The band gaps listed here for 14 crystals that contain oxygen are calculated values (RPBE, Elk). The calculations use structures relaxed previously with PBE. Unlike the other columns, the mean atomic mass is fixed by the formula alone.

```
crystal           structure  band gap (eV)  mean atomic mass (u)
CaTiO3     cubic perovskite            1.9                    27
BaCa2PbO             P4/mmm            0.0                    88
PbTiO3     cubic perovskite            1.7                    61
BaZrO3     cubic perovskite            3.2                    55
HfO2               fluorite            3.9                    70
CdCuO2               P4/mmm            0.0                    52
Li2NbBiO6               R-3            1.3                    41
CaCuO2               P4/mmm            0.0                    34
ZrHfO4                P-4m2            4.3                    56
Li2TaNbO6               R-3            2.8                    38
Cu2O                  Pn-3m            0.5                    48
SrHfCO                  R3m            1.0                    74
SrTiO3     cubic perovskite            1.9                    37
In2O                  Pn-3m            0.0                    82
```

Averaged over the 3 crystals that contain hafnium, the band gap is 3.1 eV, against 1.2 eV for the rest. Here the band gap gives no clear indication of the mean atomic mass.